## Computed outward shift of the neighbours and defect formation energy for a set of niobium vacancies

This section reports the outward shift of the neighbours and defect formation energy of 10 niobium vacancies. The values were calculated with UPET 0.3.1, using PET-OMAD-S.

```
crystal	crystal structure	defect	mean outward shift of neighbours (Å)	defect formation energy (eV)
ScNbH2	Pmmm	Nb vacancy, cell of 31 atoms	-0.12	2.071
Ti3NbSi4	Pmmm	Nb vacancy, cell of 31 atoms	-0.06	1.425
Nb2AlC	P6_3/mmc	Nb vacancy, cell of 31 atoms	0.00	4.003
TiNbCN	P-6m2	Nb vacancy (next to 5 C), cell of 35 atoms	0.02	5.307
TiNbC2	R-3m	Nb vacancy, cell of 27 atoms	0.03	6.617
TaNb3N4	Imm2	Nb vacancy (site 1 of 2), cell of 31 atoms	0.04	1.512
HfNbC2	Pmmn	Nb vacancy, cell of 31 atoms	0.06	6.634
Ta2Nb3N5	P-6m2	Nb vacancy (site 1 of 2), cell of 39 atoms	0.08	2.866
TaNbN2	Pmm2	Nb vacancy (site 1 of 2), cell of 23 atoms	0.08	2.954
TaNbS2F4	P4/mmm	Nb vacancy, cell of 31 atoms	0.16	1.788
```

The smallest outward shift of the neighbours was calculated for the Nb vacancy in ScNbH2, -0.12 Å, whereas the Nb vacancy in TaNbS2F4 reaches the largest outward shift of the neighbours in the set, 0.16 Å. The defect formation energies and outward shifts of the neighbours in the table show no consistent connection.

The defects are neutral, and their energies refer to atoms exchanged with the pure elements.